The substitution energy, change in volume per atom and distance to the site's neighbours of point defects in crystals that contain antimony

The table below gives the substitution energy, change in volume per atom and distance to the site's neighbours of 8 point defects in crystals that contain antimony, calculated with PBEsol in the unnamed plane-wave code.

| crystal | crystal structure | defect | substitution energy (eV) | change in volume (%) | mean distance to neighbours (Å) |
|---|---|---|---|---|---|
| InSb | zinc blende | Gd-doped, cell of 32 atoms | −0.410 | 1.411 | 2.982 |
| In2SbAs | P-4m2 | Mg-doped, cell of 32 atoms | −0.119 | −0.590 | 2.695 |
| FeSb3 | Im-3 | Cu-doped, cell of 32 atoms | −0.075 | 0.356 | 2.609 |
| Ga2SbAs | R3m | Te-doped, cell of 32 atoms | 0.184 | 1.145 | 2.709 |
| CuSbS2 | Pnma | Cr-doped, cell of 32 atoms | 0.842 | 0.666 | 2.340 |
| Al8SbAs7 | C2 | Zn-doped, cell of 32 atoms | 1.070 | −0.284 | 2.474 |
| Sb | R-3m | Fe-doped, cell of 32 atoms | 1.704 | −3.600 | 2.601 |
| AlIn3Sb3N | R3m | C-doped, +1.2% biaxial strain in the (0001) plane, cell of 32 atoms | 1.717 | 0.106 | 1.995 |

The highest substitution energy in the table belongs to C-doped AlIn3Sb3N, at 1.717 eV, and the lowest to Gd-doped InSb, at −0.410 eV. In most cases, going to a crystal with a larger distance to the site's neighbours brings a lower substitution energy. The tendency does not hold everywhere. Take Fe-doped Sb and Cr-doped CuSbS2: Fe-doped Sb has the larger distance to the site's neighbours, 2.601 Å against 2.340 Å, but its substitution energy of 1.704 eV is higher than the 0.842 eV of Cr-doped CuSbS2. With 2.609 Å and 2.601 Å, Cu-doped FeSb3 and Fe-doped Sb are almost equal in distance to the site's neighbours, yet the substitution energy is −0.075 eV for Cu-doped FeSb3 and 1.704 eV for Fe-doped Sb.